In the table that follows, 16 crystals that contain gallium are listed together with their elastic constant C13 and elastic constant C12. These values were not measured but calculated, with SevenNet-0 in SevenNet. Unlike the other columns, the mean atomic mass was not calculated but taken from the chemical formula.

| crystal | structure | mean atomic mass (u) | C13 (GPa) | C12 (GPa) |
|---|---|---|---|---|
| LaGa2BiO6 | P4/mmm | 58.3 | 123.47 | 127 |
| LuGaO3 | R-3 | 58.5 | 116.20 | 155 |
| Sc2GaInO6 | P-6m2 | 37.0 | 113.76 | 152 |
| Al4GaInN6 | P3m1 | 31.4 | 109.48 | 133 |
| La2AlGaO6 | R-3 | 47.1 | 96.72 | 130 |
| GaInCuAgO4 | P3m1 | 52.5 | 93.43 | 89 |
| GaCuO2 | R3m | 41.3 | 77.77 | 106 |
| Ga6AsN5 | P31m | 46.9 | 73.89 | 75 |
| GaAgO2 | R-3m | 52.4 | 69.75 | 80 |
| AlGa2P3 | I-4m2 | 43.2 | 60.43 | 47 |
| Zn2GaAgS4 | I-42m | 54.6 | 52.97 | 55 |
| GaAlAs2 | I-42d | 61.6 | 47.85 | 48 |
| LaGaHg | P-6m2 | 136.4 | 42.63 | 78 |
| AlGa2Sb2As | I-4m2 | 80.8 | 36.77 | 61 |
| AlGaInSb3 | P3m1 | 96.1 | 30.77 | 32 |
| AlGa2InSb4 | R3m | 96.0 | 30.26 | 31 |

The elastic constant C12 and the elastic constant C13 went largely together: a higher elastic constant C12 usually came with a higher elastic constant C13. One exception was LaGaHg: its elastic constant C12 was higher than that of AlGa2P3 (78 GPa against 47 GPa), yet its elastic constant C13, 42.63 GPa, was lower than the 60.43 GPa of AlGa2P3. The elastic constant C12 ranged from 31 GPa for AlGa2InSb4 to 155 GPa for LuGaO3. Crystals that contain oxygen, of which there were 7, had a mean elastic constant C12 of 120 GPa, compared with 62 GPa for all others.

Calculations of this kind did not show whether all of these crystals could be made, and some of them existed only on paper.